## A table of effective electron mass, effective hole mass and band gap for crystals that contain indium

Below are 6 crystals that contain indium with their effective electron mass, effective hole mass and band gap, calculated with PBE+D3 using PySCF 2.15.1. Relaxation of the structures was done separately, with PBEsol. The mean atomic mass comes straight from the formula, not from the calculations.

```
crystal,mean atomic mass (u),electron mass (mₑ),hole mass (mₑ),band gap (eV)
Al2GaIn3As6 (P-4m2),76.5,0.035,0.080,0.42
GaIn3P4 (P-43m),67.3,0.065,0.153,0.82
InP (wurtzite),72.9,0.058,0.155,0.71
Al2Ga3InP6 (P3m1),47.0,0.389,0.324,1.16
Al2Ga3InN6 (P3m1),38.5,0.191,0.586,0.93
LiInS2 (R3m),46.5,0.384,0.799,1.77
```

The largest effective hole mass belongs to LiInS2 (0.799 mₑ), the smallest effective hole mass to Al2GaIn3As6 (0.080 mₑ). The mean atomic mass mostly goes down as the effective hole mass goes up. Compare InP and GaIn3P4. The effective hole mass is 0.155 mₑ for InP and 0.153 mₑ for GaIn3P4, so InP has the larger effective hole mass. Still, its mean atomic mass of 72.9 u is higher than the 67.3 u of GaIn3P4. The 3 crystals that contain phosphorus have a mean effective hole mass of 0.211 mₑ, the rest one of 0.488 mₑ.